Table of density of states near the Fermi level and volume per atom for crystals of space group R3m

This memo reports density of states near the Fermi level and volume per atom for 8 crystals of space group R3m. All values come from PBEsol calculations in the unnamed plane-wave code.

```
crystal,DOS within 0.2 eV of the Fermi level (states/eV per atom),volume per atom (Å³)
VMo2Si2N5,0.4,8.736
Co3Ni3Pd,1.1,11.140
CoCu2Pt2,0.8,12.938
HfMoC,0.6,13.891
GeSn2C,0.2,21.810
Si7Pb,0.2,21.957
In5As3N2,0.2,22.634
Ge5Sn3,0.1,27.250
```

Ge5Sn3 tops the table in volume per atom with 27.250 Å³. VMo2Si2N5 sits at the bottom with 8.736 Å³. Crystals with a higher density of states near the Fermi level mostly have a smaller volume per atom. The trend fails for CoCu2Pt2 against VMo2Si2N5: CoCu2Pt2 leads in density of states near the Fermi level (0.8 states/eV per atom against 0.4 states/eV per atom), but its volume per atom is larger (12.938 Å³ against 8.736 Å³).